**Density, volume per atom and density of states near the Fermi level of crystals of space group P-6m2**

The table lists the density, volume per atom and density of states near the Fermi level of 12 crystals of space group P-6m2. All values were calculated with PBEsol in GPAW.

| crystal | density (g/cm³) | volume per atom (Å³) | DOS within 0.2 eV of the Fermi level (states/eV per atom) |
|---|---|---|---|
| TiCo4Ge | 8.7 | 11.4 | 1.02 |
| ZrCrN2 | 7.2 | 9.9 | 0.58 |
| Ti4ZnSiC2 | 4.9 | 13.0 | 0.49 |
| CaLiSn | 3.8 | 24.3 | 0.40 |
| Zr3NbN4 | 7.7 | 11.3 | 0.38 |
| LiMg7 | 1.7 | 22.0 | 0.37 |
| ZrW4C5 | 13.7 | 10.7 | 0.35 |
| Cu3Si | 7.6 | 12.0 | 0.32 |
| Mg4AuAs3 | 5.0 | 21.5 | 0.30 |
| VReB4 | 8.8 | 8.8 | 0.28 |
| LuAuSi | 11.9 | 18.6 | 0.23 |
| LiZn7 | 6.9 | 13.9 | 0.20 |

In most cases, a larger volume per atom goes with a lower density. LuAuSi and ZrCrN2 go against this trend. The volume per atom of LuAuSi is larger (18.6 Å³ against 9.9 Å³). Yet its density is higher: 11.9 g/cm³ against 7.2 g/cm³. Heavier atoms make LuAuSi denser than ZrCrN2. The mean atomic mass is 133 u for LuAuSi and 43 u for ZrCrN2. This more than offsets the larger volume per atom of LuAuSi. CaLiSn has the largest volume per atom, 24.3 Å³. VReB4 has the smallest volume per atom, 8.8 Å³.